### Worked example: distance to the site's neighbours and maximum gap near the Fermi level of point defects in crystals that contain silicon

We start from a table of 9 point defects in crystals that contain silicon. For each one it gives the distance to the site's neighbours and maximum gap near the Fermi level, as calculated with PBEsol in Quantum ESPRESSO.

| crystal | crystal structure | defect | mean distance to neighbours (Å) | max. gap near the Fermi level (eV) |
|---|---|---|---|---|
| Si | P6_3/mmc | 2.78% N, −1.5% biaxial strain in the (0001) plane | 1.9866 | 0.202 |
| TiNiSi | half-Heusler | 12.5% Co | 2.3709 | 0.800 |
| Si3GeO8 | C2 | Ga-doped, cell of 24 atoms | 1.8254 | 4.604 |
| SiGeO4 | Pmn2_1 | 12.5% N | 1.8583 | 1.478 |
| Si2GeO6 | C2 | 12.5% Al | 1.7460 | 4.460 |
| Li2SiO3 | Cmc2_1 | B-doped, cell of 36 atoms | 1.4811 | 4.793 |
| Si5SnC6 | P3m1 | B-doped, cell of 48 atoms | 1.7908 | 1.195 |
| Si3N4 | P6_3/m | S-doped, cell of 42 atoms | 2.1811 | 2.794 |
| SiC | P6_3mc | 4.17% As | 2.2129 | 0.287 |

- If we order the crystals by maximum gap near the Fermi level, the distance to the site's neighbours mostly falls along the list.
- A case that runs against it is TiNiSi with 12.5% Co, whose maximum gap near the Fermi level of 0.800 eV exceeds the 0.202 eV of Si with 2.78% N, while its distance to the site's neighbours of 2.3709 Å is larger than the value for Si with 2.78% N, 1.9866 Å.
- Likewise, S-doped Si3N4 and B-doped Si5SnC6 do not follow the tendency. For S-doped Si3N4 we find a maximum gap near the Fermi level of 2.794 eV and a distance to the site's neighbours of 2.1811 Å, for B-doped Si5SnC6 a maximum gap near the Fermi level of 1.195 eV and a distance to the site's neighbours of 1.7908 Å. So S-doped Si3N4 has the larger maximum gap near the Fermi level, while its distance to the site's neighbours is larger.
- Looking down the distance to the site's neighbours column, the largest value belongs to TiNiSi with 12.5% Co (2.3709 Å) and the smallest to B-doped Li2SiO3 (1.4811 Å).